This table holds ionisation energy, band gap and electron affinity of 9 films with (11-20) faces, each computed with r2SCAN+D3(BJ)-ATM using the unnamed plane-wave code. The crystal structures had been relaxed with PBE before these calculations.

```
crystal	crystal structure	film	ionisation energy (eV)	band gap (eV)	electron affinity (eV)
MgZn3Se2S2(11-20)	P3m1	6.0 Å	6.229	2.90	3.3
Al2Ga3AsP4(11-20)	R3m	3.9 Å	5.948	2.27	3.7
Ge3Sn(11-20)	R3m	8.5 Å, H-capped	4.650	0.90	3.7
Ga5As4P(11-20)	R3m	8.1 Å	5.296	1.38	3.9
Zn2Hg3Te3Se2(11-20)	R3m	8.9 Å	5.459	1.17	4.3
ZnHg2SeS2(11-20)	P3m1	6.2 Å	5.912	1.43	4.5
AlIn4Sb3N2(11-20)	R3m	8.3 Å	4.651	0.15	4.5
CsKPtBr3Cl3(11-20)	R3m	3.7 Å	6.833	2.31	4.5
AlInAs2(11-20)	R3m	6.3 Å	5.399	0.72	4.7
```

As a rule, though not without exceptions, a crystal with a larger band gap also has a higher ionisation energy. Not every pair follows this. For MgZn3Se2S2(11-20) the band gap is 2.90 eV, for CsKPtBr3Cl3(11-20) it is 2.31 eV, yet the ionisation energy of MgZn3Se2S2(11-20), at 6.229 eV, is lower than the 6.833 eV of CsKPtBr3Cl3(11-20). MgZn3Se2S2(11-20) has the largest band gap (2.90 eV), AlIn4Sb3N2(11-20) the smallest (0.15 eV).